The densities of states near the Fermi level of 7 crystals of two elements were determined by PBE calculations in VASP and are presented below. Prior to these calculations, all structures had been relaxed using PBEsol. Unlike the other columns, the mean atomic mass is determined by the formula alone and not by the calculations.

```
crystal  structure  DOS within 0.2 eV of the Fermi level (states/eV per atom)  mean atomic mass (u)
Ge5Sn         Imm2                                                        0.0                    80
SnC           Pnnm                                                        0.1                    65
SiC            R3m                                                        0.1                    20
NiSi2       I4/mcm                                                        0.3                    38
TiB           Pnma                                                        0.5                    29
Mo3Sn     P6_3/mmc                                                        0.6                   102
Ni4Mo         I4/m                                                        1.0                    66
```

The density of states near the Fermi level and the mean atomic mass do not appear to be correlated in any systematic way for these crystals. Of all entries, Ni4Mo shows the highest density of states near the Fermi level, 1.0 states/eV per atom, whereas the density of states near the Fermi level of Ge5Sn, 0.0 states/eV per atom, is the lowest.